Table of films that contain oxygen with electron affinity, ionisation energy and band gap

We calculate electron affinity, ionisation energy and band gap for 12 films that contain oxygen with PBEsol, running CP2K, and list the results below. Before these calculations, another method, PBE, relaxes the crystal structures.

```
crystal,crystal structure,film,electron affinity (eV),ionisation energy (eV),band gap (eV)
Rb2O(10-11),R-3m,7.3 Å,1.36,1.8,0.445
SiO2(100),I4_1/amd,3.5 Å,3.17,8.3,5.140
Lu2O3(0001),P-3m1,5.8 Å,3.22,6.5,3.264
RbBiO2(001),C2/c,12.6 Å,2.39,4.3,1.949
ZrO2(100),Pca2_1,5.3 Å,3.75,7.4,3.673
HfTiO4(100),C2/m,15.4 Å,3.91,6.1,2.230
MgTi2O5(001),Cmcm,5.1 Å,3.47,6.2,2.688
LaLuO3(11-20),P3m1,5.6 Å,1.38,4.0,2.621
MgSiO3(100),C2/m,6.3 Å,3.01,7.7,4.731
Si2SO3(0001),–,"7 Å, S at the surface",4.43,7.1,2.702
ZnSnO3(0001),R-3,4.8 Å,4.60,7.0,2.351
MgWO4(010),P2/c,11.5 Å,3.67,7.2,3.499
```

SiO2(100) has the largest band gap in the table, at 5.140 eV, and Rb2O(10-11) the smallest, at 0.445 eV. The ionisation energy and the band gap tend to rise together here: a higher ionisation energy usually comes with a larger band gap. Compare HfTiO4(100) with LaLuO3(11-20): the ionisation energy of HfTiO4(100) is higher (6.1 eV against 4.0 eV), and still its band gap is smaller, at 2.230 eV against 2.621 eV. The 3 crystals that contain silicon have a mean band gap of 4.191 eV. The others average 2.524 eV.